### Crystals that contain arsenic: density, formation energy and mean nearest-neighbour distance

This table holds calculated density, formation energy and mean nearest-neighbour distance for 15 crystals that contain arsenic. The method was PET-OMat-S, and the program was UPET 0.3.1. The mean atomic mass is not a calculated result but follows from the formula.

```
crystal                density (g/cm³)  mean atomic mass (u)  formation energy (eV/atom)  mean nearest-neighbour distance (Å)
In2Pt10AsP (Pmmm)               16.446                 163.3                       -0.39                                2.580
NiOs3Sb3As5 (Pm)                 9.998                 114.1                       -0.10                                2.513
Lu3AsSe3 (R3m)                   8.245                 119.5                       -1.47                                2.778
LiHgAs (half-Heusler)            7.177                  94.2                       -0.31                                2.769
In4SbAs2P (Cmmm)                 6.493                  95.2                        0.00                                2.830
AlTlAsP (Pmn2_1)                 5.470                  84.3                       -0.16                                2.498
Ga3In3Sb2As4 (Cm)                5.268                  91.4                       -0.20                                2.583
In4B4AsP3N4 (P3m1)               5.237                  45.4                       -0.14                                1.830
AlIn3As4 (Cc)                    4.982                  83.9                       -0.28                                2.576
AlGa4Sb2As3 (R3m)                4.881                  77.4                       -0.23                                2.539
Ga4In4As3P5 (Cm)                 4.701                  69.9                       -0.28                                2.473
Al3In4As4P3 (R3m)                4.329                  66.6                       -0.34                                2.491
GaAlAs2 (Ima2)                   4.322                  61.6                       -0.41                                2.484
Al2In3As2P3 (Cm)                 4.249                  64.1                       -0.35                                2.465
Mg3AsH3 (Pm-3m)                  2.078                  21.6                       -0.05                                2.470
```

A larger mean nearest-neighbour distance tends to go with a higher mean atomic mass, though not without exceptions. The tendency fails for In4SbAs2P and In2Pt10AsP: mean nearest-neighbour distance 2.830 Å against 2.580 Å, mean atomic mass 95.2 u against 163.3 u. The crystal with the larger mean nearest-neighbour distance, In4SbAs2P, has the lower mean atomic mass. AlTlAsP and Mg3AsH3 match in mean nearest-neighbour distance (2.498 Å against 2.470 Å) but not in mean atomic mass (84.3 u against 21.6 u).